This brief covers 17 gold vacancies. The density of states near the Fermi level, maximum shift of a host atom and outward shift of the neighbours in the table come from my PBEsol calculations in VASP.

```
crystal   crystal structure                                                defect  DOS within 0.4 eV of the Fermi level (states/eV per atom)  max. shift of a host atom (Å)  mean outward shift of neighbours (Å)
YAuSn                P6_3mc                          Au vacancy, cell of 35 atoms                                                       0.20                          0.115                                 -0.10
YAuPb          half-Heusler                          Au vacancy, cell of 23 atoms                                                       0.22                          0.156                                 -0.12
NaAu2           cubic Laves                          Au vacancy, cell of 23 atoms                                                       0.26                          0.038                                 -0.04
BeAu                  P2_13                          Au vacancy, cell of 31 atoms                                                       0.27                          0.149                                 -0.04
Ag3Au5               I4/mmm  Au vacancy (next to 4 Ag and 8 Au), cell of 31 atoms                                                       0.27                          0.090                                 -0.05
MgAu              CsCl type                          Au vacancy, cell of 31 atoms                                                       0.28                          0.034                                 -0.03
Au5Sn                   R32  Au vacancy (next to 9 Au and 3 Sn), cell of 23 atoms                                                       0.29                          0.096                                 -0.06
InAu3                  Pmmn            Au vacancy (site 1 of 2), cell of 31 atoms                                                       0.31                          0.127                                 -0.06
CuAuSn               I4/mmm                          Au vacancy, cell of 29 atoms                                                       0.32                          0.258                                 -0.11
AuSn              NiAs type                          Au vacancy, cell of 31 atoms                                                       0.33                          0.162                                 -0.11
AlGa7Au4               Amm2  Au vacancy (next to 2 Al and 6 Ga), cell of 23 atoms                                                       0.34                          0.303                                 -0.19
BaAu2                P6/mmm                          Au vacancy, cell of 35 atoms                                                       0.34                          0.075                                 -0.08
Na2AuSn               F-43m                          Au vacancy, cell of 31 atoms                                                       0.36                          0.132                                 -0.01
MnAuSn         half-Heusler                          Au vacancy, cell of 23 atoms                                                       0.37                          0.263                                 -0.18
AuSn2              fluorite                          Au vacancy, cell of 23 atoms                                                       0.49                          0.152                                 -0.15
MnAu              CsCl type                          Au vacancy, cell of 31 atoms                                                       0.62                          0.078                                 -0.08
Y3Au2                P4/mbm                          Au vacancy, cell of 29 atoms                                                       1.13                          0.118                                  0.01
```

There is no evident trend connecting the maximum shift of a host atom with the density of states near the Fermi level in these data. For density of states near the Fermi level, the range runs from 0.20 states/eV per atom for the Au vacancy in YAuSn up to 1.13 states/eV per atom for the Au vacancy in Y3Au2.